The table lists the volume per atom, density and formation energy of 12 crystals that contain tin, as calculated with MS-PBEl in VASP 6.6.1. No calculation is involved in the mean atomic mass, which is fixed by the formula.

| crystal | volume per atom (Å³) | mean atomic mass (u) | density (g/cm³) | formation energy (eV/atom) |
|---|---|---|---|---|
| Zr3SnO8 (I-42m) | 11.62 | 43.4 | 6.2 | −2.919 |
| BaFe2SnO6 (P4/mmm) | 11.86 | 46.4 | 6.5 | −1.417 |
| ZrSn3O8 (I-42m) | 11.70 | 47.9 | 6.8 | −1.925 |
| CeSnO4 (P4/mmm) | 12.40 | 53.8 | 7.2 | −2.268 |
| V6AlSn (Pm-3) | 14.46 | 56.4 | 6.5 | −0.131 |
| V6SnSb (Pm-3) | 14.99 | 68.3 | 7.6 | −0.229 |
| V2Sn (I4/mmm) | 15.71 | 73.5 | 7.8 | −0.144 |
| CdSnS2 (P4/mmm) | 22.64 | 73.8 | 5.4 | −0.347 |
| MgSnSe3 (R-3) | 25.07 | 76.0 | 5.0 | −0.644 |
| V6SnPb (Pm-3) | 15.36 | 78.9 | 8.5 | −0.002 |
| Si5Sn7 (Pm) | 28.22 | 80.9 | 4.8 | 0.169 |
| Cd4GeSn3As8 (C2) | 28.05 | 92.4 | 5.5 | −0.110 |

Of the listed crystals, Si5Sn7 has the highest formation energy, at 0.169 eV/atom, and Zr3SnO8 the lowest, at −2.919 eV/atom. Where the mean atomic mass is higher, the formation energy is usually higher too.

Not all crystals follow this pattern. For MgSnSe3, the mean atomic mass is 76.0 u and thus higher than the 56.4 u of V6AlSn, while the formation energy of MgSnSe3 (−0.644 eV/atom) is lower than that of V6AlSn (−0.131 eV/atom). Against the tendency as well, a formation energy of −2.268 eV/atom is computed for CeSnO4, which is lower than the −1.417 eV/atom of BaFe2SnO6, although the mean atomic mass of CeSnO4 (53.8 u) is higher than that of BaFe2SnO6 (46.4 u). Averaged over the 4 crystals that contain oxygen, the formation energy is −2.132 eV/atom. The remaining crystals average −0.180 eV/atom.